### Films with (010) faces and their calculated density of states near the Fermi level and work function

We collect here the density of states near the Fermi level and work function of 15 films with (010) faces. Each value was computed with PBE using VASP 6.6.1. The atomic positions and cell shapes had been optimised with PBEsol in advance.

```
crystal        crystal structure                   film  DOS within 0.2 eV of the Fermi level (states/eV per atom)  work function (eV)
HfWO4(010)                  Cmmm                 13.9 Å                                                       0.72               3.611
Sc3CoC4(010)                Immm                  6.4 Å                                                       0.67               4.051
ZrPtGe2(010)              Pmn2_1                 18.6 Å                                                       0.43               3.729
MoSi2C3(010)                Imm2                 19.2 Å                                                       0.40               5.141
Ta2W3(010)                  Fmmm                  4.6 Å                                                       1.27               4.657
NbWO4(010)                  Cmmm                 10.6 Å                                                       0.45               4.590
PdSe2(010)                  Pa-3                 12.7 Å                                                       0.46               4.826
Ca2GaSn(010)                Amm2                  6.8 Å                                                       0.72               3.358
TiSi(010)                   Pnma                  7.3 Å                                                       0.68               3.946
In2AuSb3(010)               Imm2                  7.0 Å                                                       1.03               4.765
Fe3Te4S2(010)                  –  9 Å, S at the surface                                                       0.67               4.924
NiPdSiGe(010)             Pmn2_1                 10.9 Å                                                       0.41               4.555
TiSiGe(010)                 C2/c                 16.7 Å                                                       0.48               4.509
NaMnH4(010)                 Cmmm                 13.5 Å                                                       0.22               4.559
Al2RuN3(010)                Pmmn                  8.3 Å                                                       0.51               3.864
```

- Of the crystals listed, MoSi2C3(010) has the largest work function, at 5.141 eV. The smallest work function belongs to Ca2GaSn(010), at 3.358 eV.
- The table shows no clear relation between the work function and the density of states near the Fermi level.
- A similar work function does not imply a similar density of states near the Fermi level. PdSe2(010) and In2AuSb3(010) have work functions of 4.826 eV and 4.765 eV but densities of states near the Fermi level of 0.46 states/eV per atom and 1.03 states/eV per atom.